## Crystals that contain oxygen: volume per atom and minimum direct gap

For 14 crystals that contain oxygen, volume per atom and minimum direct gap as calculated with PBEsol using ABINIT. Unlike the other columns, mean atomic mass follows directly from the formula.

```
crystal,mean atomic mass (u),volume per atom (Å³),minimum direct gap (eV)
LiHO (R3m),8.0,7.50,4.785
Li8HfO6 (R-3),22.0,8.71,5.637
LiNbO2 (P6_3/mmc),33.0,9.42,1.663
Ca2TiSnO6 (Fm-3m),34.3,12.17,3.276
TaAlO4 (Cmmm),45.3,10.28,1.931
GaInCu2O4 (P2/m),47.0,12.24,0.588
LiTaO3 (R-3),47.2,11.16,4.487
BaSrTiO4 (I4mm),48.1,14.22,2.098
YZnPO (R-3m),50.3,16.01,1.259
La2MoO6 (P-31m),52.2,14.38,1.758
YTaO4 (P2/c),55.6,12.04,4.501
SrLiHfBiO6 (F-43m),57.8,13.79,1.693
Ba2NbInO6 (Fm-3m),57.8,14.19,3.692
BaCaHf2O6 (P4/mmm),63.0,13.90,3.885
```

Crystals with a larger volume per atom mostly have a higher mean atomic mass. Against the trend, YZnPO has a larger volume per atom than BaCaHf2O6, 16.01 Å³ against 13.90 Å³, while its mean atomic mass of 50.3 u is lower than the 63.0 u of BaCaHf2O6. Of all entries, YZnPO has the largest volume per atom and LiHO the smallest volume per atom, with 16.01 Å³ and 7.50 Å³. Mean volume per atom: 10.12 Å³ for the 5 crystals that contain lithium, 13.27 Å³ for the rest.